# Computed values of minimum direct gap and Debye temperature for crystals that contain lithium

The minimum direct gap and Debye temperature of 8 crystals that contain lithium were calculated with PBE+D3(BJ) by means of SIESTA. The values are reported in the table below.

```
crystal     structure  minimum direct gap (eV)  elastic Debye temperature (K)
Li2SnF6         P-31m                      4.6                         455.19
LiBr        rock salt                      5.2                         310.47
LiBr        NiAs type                      5.3                         294.87
BaLiTeF        P4/nmm                      2.9                         256.64
Li2CuBr3        P-3m1                      2.4                         252.93
LiAgCl2          R-3m                      3.2                         229.77
LiBr      zinc blende                      5.2                         165.23
LiBr         wurtzite                      5.1                         158.87
```

Of all entries, the minimum direct gap of LiBr (NiAs type) is the largest, with 5.3 eV. The minimum direct gap of Li2CuBr3 is the smallest, with 2.4 eV. The values of the minimum direct gap are scattered without apparent order when they are set against the Debye temperature. Averaged over the 5 crystals that contain bromine, the minimum direct gap amounts to 4.6 eV. For the rest of the table the corresponding mean is 3.6 eV.